Below are 17 crystals of space group P4/mmm with their elastic constant C12, Debye temperature, Poisson's ratio and shear modulus, each calculated with PET-OMat-S using UPET 0.3.1.

| crystal | C12 (GPa) | elastic Debye temperature (K) | Poisson's ratio | shear modulus (GPa) |
|---|---|---|---|---|
| Cd7Pb | 31.32 | 77.5 | 0.4502 | 3.7 |
| GaTlSeS | 50.48 | 162.8 | 0.3813 | 13.1 |
| SnPb3Te2S2 | 50.03 | 187.1 | 0.2974 | 22.1 |
| Sc5NiAg4 | 69.54 | 272.9 | 0.3425 | 29.4 |
| MgPbS2 | 54.39 | 295.8 | 0.2544 | 34.5 |
| PdRuSi2 | 117.97 | 311.3 | 0.4014 | 39.2 |
| Al4CuIr | 33.68 | 367.1 | 0.3187 | 47.5 |
| MnAl2Ag | 58.18 | 416.2 | 0.2758 | 57.7 |
| Ti2Al5Co | 61.11 | 565.1 | 0.2456 | 71.5 |
| Ta2PtW | 154.60 | 270.2 | 0.3511 | 77.9 |
| Fe4Ni3Pt | 131.68 | 421.6 | 0.2794 | 87.3 |
| Ba2TaRuO6 | 118.51 | 461.1 | 0.2659 | 87.7 |
| TaVRh2 | 119.61 | 365.6 | 0.3230 | 88.9 |
| MnAl | 49.73 | 587.2 | 0.2320 | 91.0 |
| TiTaNb2N4 | 303.26 | 496.1 | 0.3497 | 97.5 |
| TiRu2Mo | 134.91 | 447.3 | 0.3052 | 105.9 |
| ScTiN2 | 132.97 | 871.2 | 0.2131 | 160.6 |

As a rule, the shear modulus is higher where the elastic constant C12 is higher, with some exceptions. One exception involves PdRuSi2 and MnAl. The elastic constant C12 of PdRuSi2 (117.97 GPa) exceeds that of MnAl (49.73 GPa), while its shear modulus (39.2 GPa) is lower than that of MnAl (91.0 GPa).